Listed here are the Debye temperature and bulk modulus of 11 crystals that contain oxygen, each value calculated with SevenNet-l3i5 in SevenNet 0.13.0. Whether all of these crystals can actually be made is not settled by calculations like these, and some exist only on paper.

```json
[
  {"crystal": "K2Na2I2O (I4/mmm)", "elastic Debye temperature (K)": 163.7, "bulk modulus (GPa)": 17.0},
  {"crystal": "BaPbSO5 (Cm)", "elastic Debye temperature (K)": 196.5, "bulk modulus (GPa)": 32.9},
  {"crystal": "Ta3AgO8 (Pmmn)", "elastic Debye temperature (K)": 218.7, "bulk modulus (GPa)": 68.4},
  {"crystal": "MnZnSO (P3m1)", "elastic Debye temperature (K)": 276.0, "bulk modulus (GPa)": 76.3},
  {"crystal": "ZnCd4O5 (R-3m)", "elastic Debye temperature (K)": 317.9, "bulk modulus (GPa)": 133.6},
  {"crystal": "HfWO5 (Cc)", "elastic Debye temperature (K)": 360.7, "bulk modulus (GPa)": 97.2},
  {"crystal": "SrRu2PbO6 (Pmn2_1)", "elastic Debye temperature (K)": 371.4, "bulk modulus (GPa)": 165.2},
  {"crystal": "Sc2CoRuO6 (C2/m)", "elastic Debye temperature (K)": 373.1, "bulk modulus (GPa)": 87.5},
  {"crystal": "SrAl2Ge2O8 (P-3)", "elastic Debye temperature (K)": 423.1, "bulk modulus (GPa)": 80.8},
  {"crystal": "ScAl2GaO6 (Cm)", "elastic Debye temperature (K)": 487.2, "bulk modulus (GPa)": 148.8},
  {"crystal": "Mg3SiO5 (P4/nmm)", "elastic Debye temperature (K)": 726.9, "bulk modulus (GPa)": 136.1}
]
```

In this table the highest bulk modulus belongs to SrRu2PbO6, with 165.2 GPa, and the lowest bulk modulus to K2Na2I2O, with 17.0 GPa. Where the Debye temperature is higher, the bulk modulus tends to be higher too. The tendency does not hold for SrAl2Ge2O8 and ZnCd4O5. The Debye temperature of SrAl2Ge2O8 is higher (423.1 K against 317.9 K), but its bulk modulus (80.8 GPa) is lower than that of ZnCd4O5 (133.6 GPa).